Computed lattice parameter b, density, formation energy and lattice parameter a: crystals of space group Pmc2_1 that contain boron

The table lists lattice parameter b, density, formation energy and lattice parameter a for 6 crystals of space group Pmc2_1 that contain boron, calculated with PET-OMat-S in UPET 0.3.1.

```
crystal    b (Å)  density (g/cm³)  formation energy (eV/atom)   a (Å)
CoNiB2     3.923             7.33                      −0.304  3.0293
FeCoB2     3.945             7.22                      −0.359  3.0124
Fe2CoNiB4  5.779             7.16                      −0.338  2.9923
CrFeB2     4.117             6.52                      −0.408  2.9240
FePtB2     4.146            11.97                      −0.077  3.1420
FeNiB2     3.943             7.14                      −0.299  2.9959
```

Broadly, a crystal with a larger lattice parameter a also has a higher density. This does not hold for FeNiB2 and Fe2CoNiB4. Although FeNiB2 has the larger lattice parameter a (2.9959 Å against 2.9923 Å), its density of 7.14 g/cm³ is lower than the 7.16 g/cm³ of Fe2CoNiB4.